Crystals of space group P-6m2 compared by maximum atomic spin moment and density of states near the Fermi level

We calculated the maximum atomic spin moment and density of states near the Fermi level of 10 crystals of space group P-6m2 with PBE, using CP2K, and collected the results in the table below. For the structures, we relied on a prior relaxation with PBEsol. The mean atomic mass needs no calculation of this kind, since the formula fixes it.

| crystal | mean atomic mass (u) | max. spin moment of an atom (μB) | DOS within 0.2 eV of the Fermi level (states/eV per atom) |
|---|---|---|---|
| Nb4CrN5 | 49.37 | 0.000 | 0.3 |
| Ca3TiAs2C | 47.14 | 0.000 | 1.0 |
| Co6WMo | 79.17 | 0.334 | 0.7 |
| Al3Co | 34.97 | 0.518 | 0.6 |
| Ru4SiGe | 84.17 | 0.642 | 1.2 |
| Co2Pd2SiGe | 71.90 | 1.170 | 0.7 |
| CoRu3 | 90.54 | 1.316 | 0.9 |
| CoCu3 | 62.39 | 1.635 | 0.6 |
| Sc2CoSnO6 | 36.35 | 2.749 | 0.2 |
| MnGa2SiO6 | 31.85 | 4.329 | 0.1 |

As a rule of thumb for this table, the higher the density of states near the Fermi level, the higher the mean atomic mass, although the trend is not strict. One exception is Ca3TiAs2C compared with Co6WMo: Ca3TiAs2C has the higher density of states near the Fermi level of the two (1.0 states/eV per atom against 0.7 states/eV per atom), yet its mean atomic mass is lower (47.14 u against 79.17 u). The highest density of states near the Fermi level in the table belongs to Ru4SiGe (1.2 states/eV per atom), and the lowest to MnGa2SiO6 (0.1 states/eV per atom).